# Calculated maximum shift of a host atom and defect formation energy for point defects in crystals that contain boron

We run PET-MAD-S 1.6 calculations in UPET on 12 point defects in crystals that contain boron and collect their maximum shift of a host atom and defect formation energy in the table below.

\begin{tabular}{lrrrr}
\hline
crystal & crystal structure & defect & max. shift of a host atom (Å) & defect formation energy (eV) \\
\hline
LiB2C4 & Amm2 & B-on-Li antisite, cell of 28 atoms & 0.3 & 2.00 \\
ScNbB2 & Pmn2\_1 & B vacancy (site 2 of 2), cell of 31 atoms & 0.2 & 2.92 \\
CrWB8 & C2/m & B vacancy (site 3 of 4), cell of 29 atoms & 0.1 & 2.13 \\
Mg2AlB6 & P6/mmm & N interstitial, cell of 37 atoms & 0.2 & 1.50 \\
AlGa2BSb4 & R3m & Sb interstitial, cell of 33 atoms & 0.8 & 3.09 \\
B2PN & R3m & B vacancy (next to 3 N and 1 P), cell of 27 atoms & 0.4 & 1.20 \\
CaPbB4C4 & I422 & Pb-on-Ca antisite, cell of 40 atoms & 0.1 & 3.73 \\
Cr3B2 & P4/mbm & Cr-on-B antisite, cell of 30 atoms & 0.1 & 4.87 \\
Ti6GaBSb & P-6 & H interstitial, cell of 28 atoms & 0.1 & -0.59 \\
NbWB4 & P-6m2 & B vacancy (site 2 of 6), cell of 47 atoms & 0.1 & 2.92 \\
LaB6 & Pm-3m & C interstitial, cell of 29 atoms & 0.5 & 3.89 \\
LaRh3B2 & P6/mmm & Rh-on-B antisite, cell of 36 atoms & 0.4 & 2.13 \\
\hline
\end{tabular}

Knowing the defect formation energy of a crystal here tells us little about its maximum shift of a host atom.

The defect energies we give are for neutral defects, with atoms exchanged with the pure elements.